Below are elastic constant C44, minimum optical phonon frequency and density of 12 crystals that contain ruthenium, calculated with SevenNet-0 using SevenNet.

```
crystal             C44 (GPa)  min. optical phonon at Γ (cm⁻¹)  density (g/cm³)
Co2NiRuSi8 (R3m)        13.94                               41             5.13
V2CoRuSi2 (R-3m)        75.62                              110             6.04
SrZrRu2O6 (Fm-3m)       13.21                             -361             6.54
Ba3Ru2O7 (I4/mmm)       36.54                               61             6.71
Al2NiRu (P4/mmm)        59.19                              117             6.85
Al4AgRhRu2 (R-3m)       41.98                               69             7.69
CoPdRu2Si2 (P-6m2)      41.75                              -60             8.99
Cu2AgRu (P3m1)          12.84                               35             9.94
Ru8SiGe3 (P-6m2)        20.49                              -69            10.39
CoNiRu2 (P-6m2)         53.93                               75            10.63
Ni2Ru3 (P4/mmm)         48.74                              -40            10.94
NiPtRu2 (P3m1)          54.21                               53            14.04
```

The minimum optical phonon frequency is highest for Al2NiRu and lowest for SrZrRu2O6, at 117 cm⁻¹ and -361 cm⁻¹ respectively. Crystals with a higher elastic constant C44 mostly have a higher minimum optical phonon frequency as well. CoPdRu2Si2 and Co2NiRuSi8 go against this: CoPdRu2Si2 has the higher elastic constant C44 of the two (41.75 GPa against 13.94 GPa), yet its minimum optical phonon frequency is lower, -60 cm⁻¹ against 41 cm⁻¹. Likewise, Ru8SiGe3 has a higher elastic constant C44 than Cu2AgRu, 20.49 GPa compared with 12.84 GPa, while its minimum optical phonon frequency is lower, with -69 cm⁻¹ for Ru8SiGe3 and 35 cm⁻¹ for Cu2AgRu. The table gives the phonon frequencies. Imaginary frequencies are written with a minus sign, and their presence means this form of the structure is not stable.